### A comparison of crystals that contain cadmium by Debye temperature, shear modulus and elastic constant C13

I used UPET with PET-MAD-S 1.6 to calculate the Debye temperature, shear modulus and elastic constant C13 for 9 crystals that contain cadmium. The table gives the values I obtained.

| crystal | elastic Debye temperature (K) | shear modulus (GPa) | C13 (GPa) |
|---|---|---|---|
| Ba2CdSe2F2 (P-4m2) | 241 | 25.0 | 35.11 |
| Li2CdSiSe4 (I-4) | 228 | 15.8 | 30.53 |
| Zn2CdBr4F2 (I4/mmm) | 213 | 15.6 | 16.33 |
| MgCdSe2 (P-6m2) | 202 | 15.0 | 33.12 |
| CdSnPbSe3 (P3m1) | 193 | 20.9 | 41.66 |
| Zn2Cd2Te3Se (R3m) | 192 | 18.0 | 27.83 |
| Zn3Cd3Te5Se (P3m1) | 188 | 17.6 | 26.97 |
| CdAuSn2 (P-3m1) | 144 | 14.3 | 41.53 |
| CdHg2Te2S (P3m1) | 140 | 12.1 | 31.11 |

At the top of the range for elastic constant C13 is CdSnPbSe3 with 41.66 GPa, and at the bottom is Zn2CdBr4F2 with 16.33 GPa. I also checked whether the shear modulus depends on the elastic constant C13, but the values in the table show no clear link. Averaged over the 3 crystals that contain zinc, the elastic constant C13 is 23.71 GPa. For the remaining crystals the average is 35.51 GPa.